Crystals of space group I-42m that contain oxygen, with calculated lattice parameter a, net spin moment per atom and band gap

The lattice parameter a, net spin moment per atom and band gap listed here for 6 crystals of space group I-42m that contain oxygen are calculated values. We obtained them with LDA in VASP 6.6.1. The mean atomic mass in the table is not a result of the calculations. It follows directly from the formula.

```
crystal    a (Å)  net moment per atom (μB)  band gap (eV)  mean atomic mass (u)
BaEuTi2O6  5.485                       0.7            0.0                 48.10
CaRu2PbO6  5.480                       0.0            0.0                 54.54
EuTi2PbO6  5.425                       0.7            0.0                 55.09
Fe2SiO4    5.189                       1.1            0.0                 29.11
Mn2SiO4    4.911                       1.4            0.8                 28.85
Co2SiO4    4.532                       0.9            0.0                 29.99
```

Across the table, a larger lattice parameter a tends to go with a smaller net spin moment per atom. Compare BaEuTi2O6 with CaRu2PbO6. Although BaEuTi2O6 has the larger lattice parameter a (5.485 Å, against 5.480 Å), its net spin moment per atom of 0.7 μB is larger than the 0.0 μB of CaRu2PbO6.

Measured band gaps are usually larger than those calculated with LDA.